We ran PBEsol in VASP on 10 crystals that contain germanium. What came out is the density of states near the Fermi level and volume per atom you see in the table. The mean atomic mass is here for reference. It's fixed by the formula, not computed.

\begin{tabular}{lrrrr}
\hline
crystal & structure & DOS within 0.2 eV of the Fermi level (states/eV per atom) & volume per atom (Å³) & mean atomic mass (u) \\
\hline
CdGeSbP & R3m & 0.54 & 26.8 & 84 \\
CoPd5Si2Ge & Pm & 0.46 & 13.7 & 80 \\
InCo2Ge & Heusler & 0.46 & 13.3 & 76 \\
CaGe2Sn & P4/mmm & 0.42 & 21.6 & 76 \\
Y2GaRe4GeC2 & Amm2 & 0.42 & 15.8 & 109 \\
Ge2C & Imma & 0.36 & 15.0 & 52 \\
YAl2Ge2 & P-3m1 & 0.31 & 20.3 & 58 \\
MoSiGe & P4/nmm & 0.13 & 14.1 & 66 \\
SiGeSn & Ima2 & 0.10 & 25.2 & 73 \\
GeSnPCl & R3m & 0.09 & 22.6 & 64 \\
\hline
\end{tabular}

Put the density of states near the Fermi level next to the mean atomic mass. Mostly, when one goes up, so does the other. The trend isn't perfect. Compare Ge2C with SiGeSn. Density of states near the Fermi level: 0.36 states/eV per atom and 0.10 states/eV per atom. Mean atomic mass: 52 u and 73 u. So Ge2C has the higher density of states near the Fermi level, but its mean atomic mass is lower.

Now group them. Crystals that contain tin: 3 of them, mean density of states near the Fermi level 0.20 states/eV per atom. All the others: mean density of states near the Fermi level 0.38 states/eV per atom. For the density of states near the Fermi level, the two ends are CdGeSbP at 0.54 states/eV per atom and GeSnPCl at 0.09 states/eV per atom.